**Mean nearest-neighbour distance, electron affinity, band gap and ionisation energy for a set of single layers**

This table summarises the mean nearest-neighbour distance, electron affinity, band gap and ionisation energy of 7 single layers. The values are not measured but were calculated with RPBE in VASP.

```
crystal	mean nearest-neighbour distance (Å)	electron affinity (eV)	band gap (eV)	ionisation energy (eV)
HfSnS4	2.579	6.1	0.441	6.590
WTe2	2.755	3.6	0.992	4.590
BiSb3Te6	3.060	4.4	0.714	5.095
MgO	2.016	1.9	2.864	4.763
MoTe2	2.750	3.8	1.021	4.789
CaCdCl4	2.736	4.0	3.965	8.007
PbO	2.368	2.0	2.353	4.311
```

The electron affinity is largest for HfSnS4, at 6.1 eV, and smallest for MgO, at 1.9 eV. The table shows a broad tendency for the ionisation energy to follow the electron affinity: where the electron affinity is larger, the ionisation energy is usually higher too. HfSnS4 departs from this tendency. Its electron affinity is larger than that of CaCdCl4 (6.1 eV against 4.0 eV), yet its ionisation energy is lower (6.590 eV against 8.007 eV).